Computed volume per atom and density across crystals of space group P-3m1 that contain antimony

Listed below are the volume per atom and density of 9 crystals of space group P-3m1 that contain antimony. The numbers come from calculations with PBE as the method and VASP 6.6.1 as the code. The mean atomic mass in the table is not a calculated result but follows directly from the formula.

| crystal | mean atomic mass (u) | volume per atom (Å³) | density (g/cm³) |
|---|---|---|---|
| Nd2RhSb2 | 127.0 | 28.33 | 7.44 |
| Sb2I3 | 124.8 | 41.83 | 4.96 |
| Nb2Sb3 | 110.2 | 23.59 | 7.76 |
| Ge2Sb3 | 102.1 | 26.61 | 6.37 |
| Si2Sb2Te | 85.5 | 25.22 | 5.63 |
| Na2Sb3 | 82.3 | 28.34 | 4.82 |
| CdSb2O2 | 77.6 | 19.94 | 6.46 |
| SiSb | 74.9 | 29.20 | 4.26 |
| CaSi2Sb2 | 68.0 | 25.62 | 4.40 |

The highest density in this set belongs to Nb2Sb3 (7.76 g/cm³) and the lowest to SiSb (4.26 g/cm³). The mean atomic mass and the density move mostly in the same direction: a higher mean atomic mass usually goes with a higher density.

Compare Sb2I3 with CdSb2O2: although Sb2I3 has the higher mean atomic mass, 124.8 u as opposed to 77.6 u, its density (4.96 g/cm³) is lower than that of CdSb2O2 (6.46 g/cm³). Density is the mean atomic mass divided by the volume per atom. For Sb2I3 the heavier atoms are outweighed by the larger volume, 41.83 Å³ compared with 19.94 Å³ for CdSb2O2, so Sb2I3 ends up less dense. Nd2RhSb2 and Sb2I3 have nearly the same mean atomic mass, 127.0 u and 124.8 u, but clearly different density: 7.44 g/cm³ against 4.96 g/cm³.